Values of effective hole mass and effective electron mass in a set of sheets that contain sulfur

For 8 sheets that contain sulfur, the effective hole mass and effective electron mass were calculated with LDA using FLEUR, and the results are collected below. Crystal structures were taken from earlier PBE+D3(BJ) relaxations.

```
crystal          form  hole mass (mₑ)  electron mass (mₑ)
WS2      single layer           0.418               0.312
PtS2         3 layers           0.896               0.355
HfSeS        2 layers           0.193               0.362
SnS2     single layer           0.443               0.368
HfS2     single layer           0.234               0.394
MoS2     single layer           0.574               0.463
ZrS2         2 layers           0.251               0.471
WSeS         2 layers           1.270               0.573
```

The effective electron mass is largest for WSeS, at 0.573 mₑ, and smallest for WS2, at 0.312 mₑ. The table shows no clear relation between effective hole mass and effective electron mass.